Take 10 crystals that contain niobium. Their effective hole mass and formation energy, as listed below, were obtained from PBEsol calculations in SIESTA. Calculations like these do not tell us whether all of these crystals can be made. Some of them exist only on paper.

```
crystal     structure  hole mass (mₑ)  formation energy (eV/atom)
NbCu3Te3Se        R3m           0.398                       -0.19
NbAsS4            I-4           0.454                       -0.39
NbCu3Se4        P-43m           0.620                       -0.40
LaNbS4         I4_1/a           0.935                       -1.42
Nb2GeO6         P-3m1           1.505                       -2.29
Nb2SnO6         P-3m1           1.571                       -2.33
TaNbIn2O8          P2           2.016                       -2.41
Nb2MoO8          Cmm2           2.272                       -2.46
NaLiTaNbO6         R3           2.671                       -2.72
YNbO4            P2_1           1.715                       -3.25
```

NaLiTaNbO6 has the largest effective hole mass here, 2.671 mₑ. NbCu3Te3Se has the smallest, 0.398 mₑ. The effective hole mass and the formation energy tend to go opposite ways. A larger effective hole mass usually comes with a lower formation energy. There can be exceptions. Not every pair follows this. For Nb2MoO8, the effective hole mass is 2.272 mₑ, above the 1.715 mₑ of YNbO4. But the formation energy of Nb2MoO8 is -2.46 eV/atom, which is higher than the -3.25 eV/atom of YNbO4. 6 of the crystals contain oxygen. Their average effective hole mass comes to 1.958 mₑ. The other crystals average 0.602 mₑ.